Crystals of space group Ima2: calculated mean nearest-neighbour distance and density

The table below lists the mean nearest-neighbour distance and density of 9 crystals of space group Ima2, all calculated with r2SCAN in the unnamed plane-wave code.

```
crystal    mean nearest-neighbour distance (Å)  density (g/cm³)
CoSnPb                                   2.741            11.01
TiCoMo                                   2.487             8.03
ZrRuSi                                   2.577             7.70
Ba2In2O5                                 2.215             6.33
Sr2In2O5                                 2.164             5.74
Ca2In2O5                                 2.122             5.08
AlIn3P2N2                                2.156             5.06
Ca2Sc2O5                                 2.062             3.40
SiO2                                     1.607             1.86
```

The density and the mean nearest-neighbour distance broadly rise together. Where the density is higher, the mean nearest-neighbour distance is usually larger too. Comparing TiCoMo with ZrRuSi shows a departure from the tendency: TiCoMo has the higher density (8.03 g/cm³ versus 7.70 g/cm³) but the smaller mean nearest-neighbour distance (2.487 Å versus 2.577 Å).

For the 5 crystals that contain oxygen, the density averages 4.48 g/cm³. The remaining entries average 7.95 g/cm³. A steady rise of the density is seen in Ca2In2O5 5.08 g/cm³, Sr2In2O5 5.74 g/cm³, Ba2In2O5 6.33 g/cm³, a series whose members differ only in one element taken from successive rows of the same group. Of the crystals listed, CoSnPb has the highest density (11.01 g/cm³), while the lowest density belongs to SiO2 (1.86 g/cm³).